For 12 crystals of four elements, the Debye temperature and bulk modulus were calculated with Stillinger-Weber, using LAMMPS 22 Jul 2025, and are summarised in the table.

| crystal | elastic Debye temperature (K) | bulk modulus (GPa) |
|---|---|---|
| Cd2Hg3Te4Se (C2) | 163.15 | 44.3 |
| ZnCdHgTe3 (Cm) | 172.86 | 45.5 |
| ZnCd4Te4Se (R3m) | 203.18 | 47.0 |
| Cd3HgTe2Se2 (Pmm2) | 196.26 | 47.1 |
| ZnCd3Te3Se (R3m) | 206.91 | 47.8 |
| Zn2CdHgTe4 (Cm) | 181.72 | 48.3 |
| Cd4TeSe2S (P3m1) | 243.97 | 50.9 |
| Cd4TeSeS2 (Pm) | 262.68 | 53.8 |
| Cd12Te2SeS9 (P31m) | 289.15 | 57.4 |
| ZnCd3TeS3 (R3m) | 290.87 | 61.6 |
| Zn7Hg2Te6S3 (Cm) | 232.96 | 69.1 |
| Zn2HgSeS2 (Cm) | 263.19 | 74.7 |

The Debye temperature is highest for ZnCd3TeS3, with 290.87 K, and lowest for Cd2Hg3Te4Se, with 163.15 K. A general tendency is seen: as the bulk modulus becomes higher, the Debye temperature mostly becomes higher too.

The tendency does not hold for Zn2CdHgTe4 compared with ZnCd4Te4Se. With bulk modulus values of 48.3 GPa and 47.0 GPa, their Debye temperatures are 181.72 K and 203.18 K, so the Debye temperature of Zn2CdHgTe4 is lower. A mean Debye temperature of 263.80 K is obtained for the 6 crystals that contain sulfur, compared with 187.35 K for the rest.